Here we collect calculated band gap, density and volume per atom for 16 crystals of space group I2_12_12_1. The calculations used PBE and were run in VASP. No calculation was needed for the mean atomic mass, since it follows from the formula.

\begin{tabular}{lrrrr}
\hline
crystal & mean atomic mass (u) & band gap (eV) & density (g/cm³) & volume per atom (Å³) \\
\hline
InAuSeS & 105.71 & 0.000 & 6.599 & 26.60 \\
InAgIN & 90.90 & 0.000 & 6.010 & 25.12 \\
ZnPbAsP & 94.62 & 0.000 & 6.008 & 26.15 \\
AlGaBiSb & 106.86 & 0.000 & 5.591 & 31.74 \\
InCuTeS & 84.51 & 0.000 & 5.333 & 26.31 \\
InAgTeS & 95.59 & 0.178 & 5.332 & 29.77 \\
GaInSbAs & 95.31 & 0.000 & 5.318 & 29.76 \\
InCuSeS & 72.35 & 0.000 & 5.091 & 23.60 \\
GaAgSeS & 72.16 & 0.599 & 5.028 & 23.83 \\
ZnSnAsP & 72.50 & 0.172 & 4.870 & 24.72 \\
ZnGeAsP & 60.98 & 0.552 & 4.613 & 21.95 \\
AlAgSeS & 61.47 & 1.465 & 4.372 & 23.35 \\
ZnSiAsP & 49.84 & 1.202 & 3.990 & 20.74 \\
AlCuAsBr & 61.34 & 1.083 & 3.947 & 25.81 \\
SnSeS & 76.58 & 1.572 & 3.883 & 32.75 \\
Al4AsP3 & 34.47 & 1.534 & 2.664 & 21.49 \\
\hline
\end{tabular}

The density and the band gap tend to move in opposite directions here: a higher density usually comes with a smaller band gap. Compare InAgTeS with InCuSeS. Although InAgTeS has the higher density (5.332 g/cm³ versus 5.091 g/cm³), its band gap of 0.178 eV is larger than the 0.000 eV of InCuSeS. The same kind of deviation appears when AlAgSeS is compared with AlCuAsBr. The density is higher for AlAgSeS than for AlCuAsBr, at 4.372 g/cm³ and 3.947 g/cm³ respectively, whereas the band gap is larger for AlAgSeS than for AlCuAsBr, at 1.465 eV against 1.083 eV. The mean band gap is 0.030 eV for the 6 crystals that contain indium and 0.818 eV for all others. Down the group, the band gap falls steadily: ZnSiAsP 1.202 eV, ZnGeAsP 0.552 eV, ZnSnAsP 0.172 eV, ZnPbAsP 0.000 eV. Band gaps calculated with PBE are usually smaller than measured ones. With PBE, calculated volumes are usually a little larger than measured, and the densities correspondingly a little too low.